## Crystals of space group I4/mcm and their calculated volume per atom and net spin moment per atom outside the frozen 4f shells

Table 1 gives calculated values of volume per atom and net spin moment per atom outside the frozen 4f shells for 7 crystals of space group I4/mcm. The calculations used PBE+U and were run in VASP. The mean atomic mass is not a calculated result. It follows directly from the chemical formula.

| crystal | volume per atom (Å³) | mean atomic mass (u) | net moment per atom, without frozen 4f (μB) |
|---|---|---|---|
| SrPr2CoO5 | 14.8 | 56 | 0.00 |
| CaTb2FeO5 | 13.3 | 55 | 0.00 |
| BaEr2FeO5 | 13.8 | 68 | 0.44 |
| GdDy4Ga3 | 25.9 | 127 | 0.95 |
| Pr4EuZnTl2 | 31.3 | 149 | 1.05 |
| PrEu4Si2Ge | 30.0 | 110 | 3.62 |
| Eu4DyInTl2 | 34.7 | 162 | 3.82 |

The data show a tendency for the volume per atom and the net spin moment per atom outside the frozen 4f shells to move together. A crystal with a larger volume per atom mostly has a larger net spin moment per atom outside the frozen 4f shells. The trend does not hold for SrPr2CoO5 relative to BaEr2FeO5. The volume per atom is larger for SrPr2CoO5 (14.8 Å³) than for BaEr2FeO5 (13.8 Å³). The net spin moment per atom outside the frozen 4f shells of SrPr2CoO5 (0.00 μB) is nonetheless smaller than that of BaEr2FeO5 (0.44 μB). Averaged over the 3 crystals that contain europium, the net spin moment per atom outside the frozen 4f shells is 2.83 μB. For the rest of the table the mean is 0.35 μB.